## Values of maximum atomic spin moment and gap between filled and empty levels for a set of point defects in crystals that contain nitrogen

All values in the table come from PBE calculations in Quantum ESPRESSO, and they cover the maximum atomic spin moment and gap between filled and empty levels of 15 point defects in crystals that contain nitrogen. Relaxation of the structures was done earlier, with PBEsol.

| crystal | crystal structure | defect | max. spin moment of an atom (μB) | gap between filled and empty levels (eV) |
|---|---|---|---|---|
| Si3Ge3N8 | Pm | Ge vacancy (site 3 of 3), cell of 27 atoms | 0.685 | 0.000 |
| Si3N4 | I-43d | C-doped, cell of 28 atoms | 0.372 | 0.992 |
| ScAl2N3 | P3m1 | Sc vacancy, cell of 23 atoms | 0.505 | 0.049 |
| BN | Cmc2_1 | H interstitial, +1.6% biaxial strain in the (11-20) plane, cell of 33 atoms | 0.145 | 1.033 |
| BaCSNCl | P2_1/m | 12.5% As | 0.201 | 0.831 |
| AlN | rock salt | Sn-doped, cell of 54 atoms | 0.167 | 0.000 |
| Sc2Al3InN6 | P31m | Ge-doped, cell of 36 atoms | 0.183 | 0.000 |
| BC2N | Pmm2 | N-on-B antisite, cell of 32 atoms | 0.528 | 0.000 |
| Hf3N4 | I-43d | Hf vacancy, cell of 27 atoms | 0.393 | 0.000 |
| Sn3N4 | P6_3/m | C-doped, cell of 28 atoms | 0.498 | 0.287 |
| Al3InN4 | P-43m | In vacancy, cell of 31 atoms | 0.470 | 0.676 |
| Si5GeN8 | I-4 | Si vacancy (site 2 of 2), cell of 27 atoms | 0.411 | 0.000 |
| Zr3N4 | I-43d | Zr vacancy, cell of 27 atoms | 0.388 | 0.000 |
| YAlN2 | P3m1 | 5.56% C | 0.420 | 0.202 |
| Sc3AlN4 | R-3m | Hg-doped, cell of 32 atoms | 0.135 | 0.000 |

Looking at maximum atomic spin moment, the Ge vacancy in Si3Ge3N8 comes out highest at 0.685 μB and Hg-doped Sc3AlN4 lowest at 0.135 μB. No clear link shows up between the maximum atomic spin moment and the gap between filled and empty levels in this set. Taking the 3 crystals that contain silicon, the mean maximum atomic spin moment is 0.489 μB, against 0.336 μB for the rest.